**Computed density and volume per atom for selected crystals that contain gold**

Using UPET with PET-OMat-S, the density and volume per atom were calculated for each of 13 crystals that contain gold, and the table records the results.

```
crystal   structure  density (g/cm³)  volume per atom (Å³)
AgAuI2       I4/mcm            8.130                28.527
AuSb3        P4/mmm            8.522                27.388
InAuSn3          Cc            8.483                26.149
ZrAu      CsCl type           11.858                20.179
Mg6CuAu      P4/mmm            4.425                19.059
InAu3          Pmmn           15.539                18.854
VAu4           C2/m           16.262                17.130
Ti6AgAu      P4/mmm            7.235                16.984
AuO2          Fd-3m            7.489                16.924
YAuO2      P6_3/mmc            7.844                16.823
AuPd          P-3m1           15.069                16.716
Cu5AuSn2       Amm2           10.082                15.485
FeAuPd6      P4/mmm           12.096                15.295
```

We found no clear connection between density and volume per atom among these crystals. For each crystal, the density is the mean atomic mass over the volume per atom. In units of u and Å³, this ratio times 1.6605 gives the density in g/cm³. Of all entries, AgAuI2 had the largest volume per atom (28.527 Å³) and FeAuPd6 the smallest volume per atom (15.295 Å³).